Calculations with PBE in SIESTA provided the band gap and formation energy of the 9 crystals of space group C2/c listed here. Mean atomic masses are obtained from the chemical formula, not from the calculations.

```
crystal   mean atomic mass (u)  band gap (eV)  formation energy (eV/atom)
YScSi2O7                  27.5            4.3                       −3.16
MgGeO3                    29.0            2.3                       −2.04
SbPO5                     33.2            2.1                       −1.48
CaCoCl5                   39.5            0.0                       −1.47
SbAsO5                    39.5            1.5                       −0.92
Y2ZrO5                    43.6            4.2                       −3.57
KFeTe2                    87.5            0.3                       −0.47
RbFeTe2                   99.1            0.4                       −0.50
CsFeTe2                  111.0            0.4                       −0.56
```

Among these crystals, the band gap is largest for YScSi2O7, at 4.3 eV, and smallest for CaCoCl5, at 0.0 eV. Crystals with a higher formation energy mostly have a smaller band gap. RbFeTe2 and CaCoCl5 run against this tendency. The formation energy is −0.50 eV/atom for RbFeTe2 and −1.47 eV/atom for CaCoCl5, but the band gap of RbFeTe2, 0.4 eV, is larger than that of CaCoCl5, 0.0 eV. For SbPO5 and CaCoCl5, the formation energy is −1.48 eV/atom and −1.47 eV/atom, nearly the same, whereas the band gap is 2.1 eV and 0.0 eV. Crystals that contain oxygen, 5 in this table, reach a mean band gap of 2.9 eV. The remaining crystals have a mean of 0.3 eV. Compared with measurement, PBE usually gives band gaps that are too small.